Each row gives one of 9 point defects in crystals that contain thorium. The columns hold the maximum shift of a host atom, defect formation energy and density of states near the Fermi level, as calculated with PBEsol in the unnamed code.

```json
[
  {"crystal": "ThCu2Si2", "crystal structure": "I4/mmm", "defect": "Cu-on-Si antisite, cell of 25 atoms", "max. shift of a host atom (Å)": 0.06, "defect formation energy (eV)": 0.8, "DOS within 0.4 eV of the Fermi level (states/eV per atom)": 0.3},
  {"crystal": "ThAl3", "crystal structure": "P6_3/mmc", "defect": "C interstitial, cell of 25 atoms", "max. shift of a host atom (Å)": 0.15, "defect formation energy (eV)": 0.9, "DOS within 0.4 eV of the Fermi level (states/eV per atom)": 0.5},
  {"crystal": "ThLuAl6", "crystal structure": "P-6m2", "defect": "B interstitial, cell of 25 atoms", "max. shift of a host atom (Å)": 0.11, "defect formation energy (eV)": 1.2, "DOS within 0.4 eV of the Fermi level (states/eV per atom)": 0.4},
  {"crystal": "ThGaRh", "crystal structure": "P-62m", "defect": "Ga-on-Rh antisite (next to 3 Ga and 6 Th), cell of 27 atoms", "max. shift of a host atom (Å)": 0.11, "defect formation energy (eV)": 1.2, "DOS within 0.4 eV of the Fermi level (states/eV per atom)": 0.6},
  {"crystal": "Th2SbN2", "crystal structure": "I4/mmm", "defect": "Sb vacancy, −2% biaxial strain in the (001) plane, cell of 24 atoms", "max. shift of a host atom (Å)": 0.11, "defect formation energy (eV)": 1.3, "DOS within 0.4 eV of the Fermi level (states/eV per atom)": 0.2},
  {"crystal": "ThCr4Al8", "crystal structure": "I4/mmm", "defect": "Th-on-Al antisite (12-fold site), cell of 26 atoms", "max. shift of a host atom (Å)": 0.24, "defect formation energy (eV)": 2.0, "DOS within 0.4 eV of the Fermi level (states/eV per atom)": 0.8},
  {"crystal": "ThRu3B2", "crystal structure": "P6/mmm", "defect": "Ru vacancy, cell of 35 atoms", "max. shift of a host atom (Å)": 0.19, "defect formation energy (eV)": 2.6, "DOS within 0.4 eV of the Fermi level (states/eV per atom)": 0.7},
  {"crystal": "Th3Al2", "crystal structure": "P4/mbm", "defect": "Th interstitial, cell of 31 atoms", "max. shift of a host atom (Å)": 3.28, "defect formation energy (eV)": 2.7, "DOS within 0.4 eV of the Fermi level (states/eV per atom)": 1.1},
  {"crystal": "ThPt2", "crystal structure": "cubic Laves", "defect": "Pt vacancy, cell of 23 atoms", "max. shift of a host atom (Å)": 0.10, "defect formation energy (eV)": 2.8, "DOS within 0.4 eV of the Fermi level (states/eV per atom)": 0.8}
]
```

The density of states near the Fermi level is highest for the Th interstitial in Th3Al2, with 1.1 states/eV per atom. It is lowest for the Sb vacancy in Th2SbN2, with 0.2 states/eV per atom. The defect formation energy and the density of states near the Fermi level tend to rise together. Some crystals do not follow this. Compare the Sb vacancy in Th2SbN2 with the C interstitial in ThAl3. The defect formation energy of the Sb vacancy in Th2SbN2 is higher, at 1.3 eV versus 0.9 eV. Its density of states near the Fermi level, at 0.2 states/eV per atom versus 0.5 states/eV per atom, is lower all the same.

Each defect is neutral. The pure elements serve as the source and sink of atoms in the energies.